Calculations with PBEsol in VASP yield the effective electron mass and electronic permittivity of 9 crystals of space group C2/m, which the table collects.

```
crystal	electron mass (mₑ)	electronic relative permittivity
Ca2MgC3N6	0.621	3.449
La2Si2O7	0.614	3.399
Na2CO3	0.613	2.376
Na3Y2InS6	0.547	5.744
Y2Hf2O7	0.478	3.674
Zn3CdF8	0.424	2.603
Na3GaO3	0.360	2.986
Mg2SiGeO6	0.351	3.654
Mg5ZnO6	0.325	3.444
```

No crystal here exceeds Ca2MgC3N6 in effective electron mass, and none falls below Mg5ZnO6. The effective electron mass does not follow the electronic permittivity in any recognisable way within this table.